# Calculated density and elastic constant C13 for crystals that contain nitrogen

This brief covers 16 crystals that contain nitrogen. For each, it gives density and elastic constant C13. The values come from PET-OMat-S calculations run in UPET.

```
crystal     structure  density (g/cm³)  C13 (GPa)
YAl4BN6          P3m1              3.7       94.8
GaIn2N3          P3m1              6.5       70.5
Hf3W3CN5         P3m1             14.6      231.2
Ta2W3N5         P-6m2             15.4      229.9
TaWMo2N2         P4mm             13.1      189.0
Si5PbN8           I-4              5.0      165.6
WN           wurtzite             13.7      179.6
Al2GaN3        I4/mmm              5.2      183.3
W4MoN5          P-6m2             14.5      258.3
MoSiN2           P3m1              6.0       99.8
Sc2AlIn2N5        R3m              6.0       85.2
ScTi2N       P6_3/mmc              4.2       49.3
Hf2Nb2AlN5     I4/mmm              9.7      143.3
GaIn4As3N2        R3m              5.7       42.3
Hf3V2CN4         R-3m             11.0      150.0
ScV2IN2         P-6m2              5.9       43.1
```

Ta2W3N5 has the highest density in the table: 15.4 g/cm³. YAl4BN6 has the lowest: 3.7 g/cm³. The trend is positive. A higher density usually comes with a higher elastic constant C13. GaIn2N3 and Si5PbN8 form an exception. GaIn2N3 has a higher density (6.5 g/cm³ against 5.0 g/cm³). Its elastic constant C13 is lower all the same (70.5 GPa against 165.6 GPa). A mean density of 14.3 g/cm³ holds for the 5 crystals that contain tungsten. The remaining ones average 6.3 g/cm³.